This table gives calculated values, not measured ones: the electron affinity, band gap and ionisation energy of 7 films with (010) faces, obtained with AM05 in SIESTA. The crystal structures come from a prior relaxation with PBEsol.

| crystal | crystal structure | film | electron affinity (eV) | band gap (eV) | ionisation energy (eV) |
|---|---|---|---|---|---|
| SrCaCd4Sb4(010) | C2/m | 9.4 Å | 2.95 | 0.87 | 3.82 |
| YTaO4(010) | P2/c | 10.8 Å | 3.30 | 4.07 | 7.37 |
| BaAg2SnSe4(010) | I222 | 3.7 Å | 3.44 | 2.04 | 5.48 |
| In3SbP2(010) | Imm2 | 19.4 Å | 3.98 | 0.48 | 4.45 |
| VTlO3(010) | Pbcm | 16.4 Å | 4.02 | 2.66 | 6.69 |
| GaInS3(010) | Cc | 13.3 Å | 4.17 | 1.62 | 5.79 |
| HfSnS4(010) | Pc | 6.3 Å | 5.28 | 0.76 | 6.04 |

- The band gap ranges from 0.48 eV for In3SbP2(010) to 4.07 eV for YTaO4(010).
- Crystals with a larger band gap mostly have a higher ionisation energy as well.
- BaAg2SnSe4(010) departs from this tendency: its band gap is larger than that of HfSnS4(010) (2.04 eV against 0.76 eV), yet its ionisation energy is lower (5.48 eV against 6.04 eV).